Static permittivity and bulk modulus of crystals that contain magnesium

For each of 9 crystals that contain magnesium, the table gives the static permittivity and bulk modulus as calculated with PBEsol in the unnamed plane-wave code.

```
crystal     structure  static relative permittivity  bulk modulus (GPa)
MgSn2Br6        P-31m                         19.25                  33
CaMgAlAgS4        I-4                          7.57                  58
Mg2Zn2CdS5       Imm2                          8.20                  66
MgCdGe2P4         I-4                         13.34                  71
MgBe3SeS3         R3m                          8.10                  78
MgZn2C3N6        C2/m                         14.17                 115
Mg5Zn2O7         C2/m                         13.67                 165
MgTiO3            R-3                         19.00                 173
MgGa2GeN4         I-4                          9.94                 174
```

MgSn2Br6 has the highest static permittivity (19.25), while CaMgAlAgS4 has the lowest static permittivity (7.57). Sorting by static permittivity does not bring the bulk modulus into any clear order. MgSn2Br6 (19.25) and MgTiO3 (19.00) differ little in static permittivity. Their bulk modulus, however, is 33 GPa and 173 GPa respectively.